We calculated the effective hole mass, band gap and density for 9 crystals that contain nitrogen with RPBE in VASP 6.6.1. The results are given in the table.

```json
[
  {"crystal": "MgGeN2 (P2_1/c)", "hole mass (mₑ)": 0.899, "band gap (eV)": 2.136, "density (g/cm³)": 3.94},
  {"crystal": "Sc5GaN6 (P2/m)", "hole mass (mₑ)": 0.384, "band gap (eV)": 0.416, "density (g/cm³)": 4.54},
  {"crystal": "AlBN2 (P3m1)", "hole mass (mₑ)": 0.792, "band gap (eV)": 4.313, "density (g/cm³)": 3.22},
  {"crystal": "Si2N2O (Cmc2_1)", "hole mass (mₑ)": 2.286, "band gap (eV)": 4.953, "density (g/cm³)": 2.69},
  {"crystal": "Ge2N2O (Cmc2_1)", "hole mass (mₑ)": 1.436, "band gap (eV)": 2.240, "density (g/cm³)": 4.22},
  {"crystal": "YScAl2N4 (R3m)", "hole mass (mₑ)": 0.409, "band gap (eV)": 0.436, "density (g/cm³)": 4.61},
  {"crystal": "Sc5InN6 (P2/m)", "hole mass (mₑ)": 0.443, "band gap (eV)": 0.605, "density (g/cm³)": 4.86},
  {"crystal": "Ta3NbN4 (C2)", "hole mass (mₑ)": 0.178, "band gap (eV)": 0.495, "density (g/cm³)": 12.94},
  {"crystal": "B2PN (P-4m2)", "hole mass (mₑ)": 0.289, "band gap (eV)": 0.523, "density (g/cm³)": 3.10}
]
```

Reading down the column, we found the largest effective hole mass for Si2N2O (2.286 mₑ) and the smallest effective hole mass for Ta3NbN4 (0.178 mₑ). As a rule, though not without exceptions, the crystals with the larger effective hole mass were also those with the larger band gap. One exception was Sc5GaN6. Its effective hole mass of 0.384 mₑ was larger than the 0.178 mₑ of Ta3NbN4, but its band gap of 0.416 eV was smaller than the 0.495 eV of Ta3NbN4.